Crystals that contain arsenic and their volume per atom, formation energy and band gap

Below you'll find the volume per atom, formation energy and band gap of 8 crystals that contain arsenic. Everything was calculated in VASP at the r2SCAN level. The mean atomic mass is fixed by the formula alone and isn't an output of the calculations.

```
crystal      structure  volume per atom (Å³)  formation energy (eV/atom)  mean atomic mass (u)  band gap (eV)
InAsO4          P3_121                  14.9                       -1.52                    42          3.081
AlIn7AsP7           Pm                  25.3                       -0.40                    70          1.068
ZnAsS             Pnma                  22.6                       -0.39                    57          0.000
TaWMo2As2P2       Pmm2                  15.6                       -0.47                    96          0.000
ZrHf3AsC3         Pmmm                  14.4                       -0.95                    92          0.000
NaAuAs        P6_3/mmc                  22.7                       -0.36                    98          0.000
Bi2AsSeCl        I-4m2                  27.9                       -0.01                   121          0.000
Al3InAsN3           Pm                  14.1                       -0.85                    39          0.000
```

Of all the crystals listed, Bi2AsSeCl comes out with the largest volume per atom, 27.9 Å³, while Al3InAsN3 has the smallest, 14.1 Å³. Roughly speaking, crystals with a larger volume per atom tend to have a higher formation energy too. It doesn't hold for InAsO4 compared with Al3InAsN3. Its volume per atom is larger (14.9 Å³ against 14.1 Å³), yet its formation energy, at -1.52 eV/atom, is lower than that of Al3InAsN3, at -0.85 eV/atom.